This entry collects band gap and effective electron mass for 9 crystals that contain barium. None of the values is measured: I calculated all of them in VASP with PBE.

```json
[
  {"crystal": "BaCaF4", "structure": "R-3m", "band gap (eV)": 6.3, "electron mass (mₑ)": 0.53},
  {"crystal": "Ba2Hf4SnPbO12", "structure": "Pmm2", "band gap (eV)": 3.3, "electron mass (mₑ)": 1.02},
  {"crystal": "BaSc2ZrO6", "structure": "R32", "band gap (eV)": 3.0, "electron mass (mₑ)": 0.68},
  {"crystal": "BaZr2SnO6", "structure": "Cmcm", "band gap (eV)": 2.5, "electron mass (mₑ)": 0.64},
  {"crystal": "BaSrCaMgSn2O8", "structure": "P3m1", "band gap (eV)": 2.0, "electron mass (mₑ)": 0.36},
  {"crystal": "BaPbSO", "structure": "R3m", "band gap (eV)": 1.9, "electron mass (mₑ)": 0.29},
  {"crystal": "Ba2SrTi3O9", "structure": "P-3m1", "band gap (eV)": 1.7, "electron mass (mₑ)": 0.59},
  {"crystal": "BaTiSO2", "structure": "P4/mmm", "band gap (eV)": 0.6, "electron mass (mₑ)": 0.40},
  {"crystal": "Ba2SrSn3O9", "structure": "P-3m1", "band gap (eV)": 0.5, "electron mass (mₑ)": 0.14}
]
```

No crystal here exceeds the band gap of BaCaF4, which is 6.3 eV, and none falls below that of Ba2SrSn3O9, which is 0.5 eV. A larger band gap mostly goes with a larger effective electron mass in this table. The effective electron mass of BaCaF4 is smaller than that of BaSc2ZrO6 (0.53 mₑ against 0.68 mₑ), even though BaCaF4 has the larger band gap (6.3 eV against 3.0 eV). Averaged over the 3 crystals that contain strontium, the band gap comes to 1.4 eV, against 2.9 eV for the rest.

Calculations of this kind do not show whether all of these crystals can be made, and some of them exist only on paper.